**Calculated maximum atomic spin moment, volume per atom and density for crystals that contain sulfur**

Calculations with LDA in CP2K give the maximum atomic spin moment, volume per atom and density of 8 crystals that contain sulfur. The table collects the results.

```
crystal,structure,max. spin moment of an atom (μB),volume per atom (Å³),density (g/cm³)
CaMnS2,R3m,4.7,24.357,2.712
MnCdS2,R3m,4.7,22.263,4.316
MnHgS2,R3m,4.6,22.320,5.945
MgMn3S4,P-4m2,4.2,19.604,3.360
Mn2S3,R-3c,2.1,13.977,4.896
Ni3SO6,R3,1.5,8.690,5.811
VS,rock salt,1.4,13.450,5.123
VSnSe2S2,Pm,0.7,20.647,5.251
```

Crystals with a larger maximum atomic spin moment tend to have a larger volume per atom as well. The rule is not strict. Compare Mn2S3 and VSnSe2S2. The maximum atomic spin moment of Mn2S3 is larger, at 2.1 μB against 0.7 μB. Yet its volume per atom is smaller: 13.977 Å³ against 20.647 Å³. We may divide the table into two groups. The 5 crystals that contain manganese have a mean maximum atomic spin moment of 4.1 μB. The others have one of 1.2 μB.